Density of states near the Fermi level, formation energy, Fermi velocity and volume per atom for crystals that contain iridium

Given below: density of states near the Fermi level, formation energy, Fermi velocity and volume per atom of 9 crystals that contain iridium. All values were calculated with PBE, using GPAW 26.7.0.

```
crystal                DOS within 0.2 eV of the Fermi level (states/eV per atom)  formation energy (eV/atom)  mean Fermi velocity (×10⁵ m/s)  volume per atom (Å³)
MgIrAs2 (R3m)                                                               0.53                        0.00                             4.7                23.949
GaIr2Bi (P-6m2)                                                             0.45                        0.00                             6.1                19.382
GaIr2Sb (P-6m2)                                                             0.40                       -0.22                             7.4                18.294
AgIr2W (P4/mmm)                                                             0.81                        0.01                             5.1                15.669
PtIrSi (half-Heusler)                                                       0.31                       -0.63                            10.0                15.306
CuIrW2 (Pmm2)                                                               0.66                        0.02                             3.9                14.643
IrRu (R-3m)                                                                 0.94                       -0.01                             6.8                14.086
TiCu2Ir (F-43m)                                                             0.67                       -0.25                             3.8                13.803
NiIr (P4/mmm)                                                               1.27                        0.05                             3.8                12.719
```

In most cases, the crystal with the larger volume per atom has the lower density of states near the Fermi level. This does not hold for MgIrAs2 and PtIrSi. The volume per atom of MgIrAs2, 23.949 Å³, exceeds the 15.306 Å³ of PtIrSi, but the density of states near the Fermi level of MgIrAs2 is higher: 0.53 states/eV per atom against 0.31 states/eV per atom. The tendency fails for AgIr2W and CuIrW2 too: with 15.669 Å³ against 14.643 Å³, AgIr2W has the larger volume per atom, but with 0.81 states/eV per atom against 0.66 states/eV per atom, its density of states near the Fermi level is higher than that of CuIrW2. Volume per atom: maximum 23.949 Å³ (MgIrAs2), minimum 12.719 Å³ (NiIr).